# Crystals that contain zirconium: band gap and mean nearest-neighbour distance

The table below lists band gap and mean nearest-neighbour distance for 11 crystals that contain zirconium, all calculated at the PBE level with CP2K.

```
crystal     structure  band gap (eV)  mean nearest-neighbour distance (Å)
ZrTiO4           Cmmm          2.003                               2.0058
ZrHf2TiO8        Pmmm          2.137                               2.0459
ZrHf4O10         C2/m          3.719                               2.1818
Zr7P4O8           P-1          0.623                               2.2095
ZrWC2            R-3m          0.000                               2.2323
ZrSnTeS3         P2_1          1.204                               2.4956
Zr4CdGeC2       P-6m2          0.000                               2.4985
KZrCuS3          Cmcm          0.629                               2.5066
ZrNiSi2        P4/mmm          0.000                               2.7245
BaSrZr2Se6      P-6m2          0.000                               2.8822
ZrHf        CsCl type          0.000                               3.0847
```

For ZrHf4O10 and Zr7P4O8, the mean nearest-neighbour distance is about the same (2.1818 Å, 2.2095 Å), while the band gap differs clearly (3.719 eV, 0.623 eV). With some exceptions, the crystals whose mean nearest-neighbour distance is larger show a smaller band gap. The trend does not hold for KZrCuS3 and ZrWC2. Although KZrCuS3 has the larger mean nearest-neighbour distance (2.5066 Å against 2.2323 Å), its band gap is larger: 0.629 eV against 0.000 eV. On average, the band gap comes to 2.120 eV for the 4 crystals that contain oxygen, against 0.262 eV for the rest.